**Calculated change in volume per atom, distance to the site's neighbours, substitution energy and maximum gap near the Fermi level of point defects in crystals that contain indium**

The table below lists the change in volume per atom, distance to the site's neighbours, substitution energy and maximum gap near the Fermi level of 9 point defects in crystals that contain indium, all calculated with PBE in VASP.

```
crystal     crystal structure                                                                defect  change in volume (%)  mean distance to neighbours (Å)  substitution energy (eV)  max. gap near the Fermi level (eV)
ScAlInN3                 P3m1                                             O-doped, cell of 48 atoms                 −0.16                           2.2691                      −2.6                                1.07
AlInO3                     Cm                                            Zr-doped, cell of 30 atoms                  5.52                           2.1534                      −1.1                                1.34
AlInAs2                   R3m  Ge-doped, −1.2% biaxial strain in the (0001) plane, cell of 28 atoms                  0.20                           2.5366                       0.9                                0.23
YSc2InN4                I-4m2                                            Zn-doped, cell of 32 atoms                 −0.93                           2.3678                       0.9                                0.67
YScInN3                  Imm2                                            Zn-doped, cell of 30 atoms                 −0.73                           2.4121                       1.0                                1.24
Al3Ga2InN6                 Cm                                            Mg-doped, cell of 24 atoms                  1.02                           2.0405                       1.1                                1.90
Ga4InN5                   R3m                                            Zn-doped, cell of 30 atoms                  0.23                           2.0572                       2.2                                0.68
Al3GaIn2N6               P3m1                                            Ge-doped, cell of 36 atoms                  0.99                           1.9527                       3.3                                0.38
AlInCu2O4                C2/m                                            Ge-doped, cell of 32 atoms                  2.30                           2.0012                       4.5                                0.38
```

Crystals with a larger change in volume per atom mostly show a smaller distance to the site's neighbours, even if a few do not follow this pattern. The tendency breaks down for Zr-doped AlInO3 and Ge-doped Al3GaIn2N6: Zr-doped AlInO3 has the larger change in volume per atom of the two (5.52 % against 0.99 %), yet its distance to the site's neighbours (2.1534 Å) is larger than that of Ge-doped Al3GaIn2N6 (1.9527 Å). Likewise, Ge-doped AlInAs2 and Zn-doped YSc2InN4 do not follow the general pattern: the change in volume per atom is larger for Ge-doped AlInAs2 (0.20 %) than for Zn-doped YSc2InN4 (−0.93 %), while the distance to the site's neighbours is larger for Ge-doped AlInAs2 (2.5366 Å) than for Zn-doped YSc2InN4 (2.3678 Å). Of the crystals in the table, Zr-doped AlInO3 has the largest change in volume per atom, at 5.52 %, and Zn-doped YSc2InN4 the smallest, at −0.93 %.

The energies listed are for neutral defects, where atoms are exchanged with the pure elements.